# Distance to the site's neighbours and change in volume per atom for point defects in crystals that contain yttrium

The table lists 16 point defects in crystals that contain yttrium with their distance to the site's neighbours and change in volume per atom, calculated with PBEsol in VASP 6.6.1.

```
crystal    crystal structure                                              defect  mean distance to neighbours (Å)  change in volume (%)
YRh                CsCl type                                            6.25% Ir                             2.92                  -0.1
YSi3                  I4/mmm                                              25% Hf                             2.89                  -2.9
YRh3B                  Pm-3m                          Zr-doped, cell of 35 atoms                             2.87                  -0.6
YNbSi4                  Amm2                          Sc-doped, cell of 30 atoms                             2.75                   1.1
Y2GaN3                  P3m1                           S-doped, cell of 24 atoms                             2.66                   3.6
YCo2Ge2               I4/mmm                          In-doped, cell of 25 atoms                             2.50                   2.3
Y6ScAlN8                C2/m                                             6.25% C                             2.39                   1.2
YScInN3                 I4mm                                             6.67% O                             2.39                  -0.1
Y2Sc4O9                   R3                                             11.1% N                             2.35                   0.6
YSc2InN4                P4mm  12.5% Zr, −0.75% biaxial strain in the (001) plane                             2.24                   0.3
YSc2N3                  Immm                          Al-doped, cell of 30 atoms                             2.23                  -1.2
RbYO2                   R-3m                          Zr-doped, cell of 28 atoms                             2.16                  -1.7
YAl2N3                Cmc2_1                                            8.33% Zn                             2.02                   0.7
YScGa4N6                  Cm                                            12.5% Zn                             2.00                   0.3
YScTa2O8                  P2                           W-doped, cell of 24 atoms                             1.98                  -1.1
Ba2YCu3O7               Pmmm                                             7.14% N                             1.86                   0.1
```

The change in volume per atom does not follow the distance to the site's neighbours in any clear way here.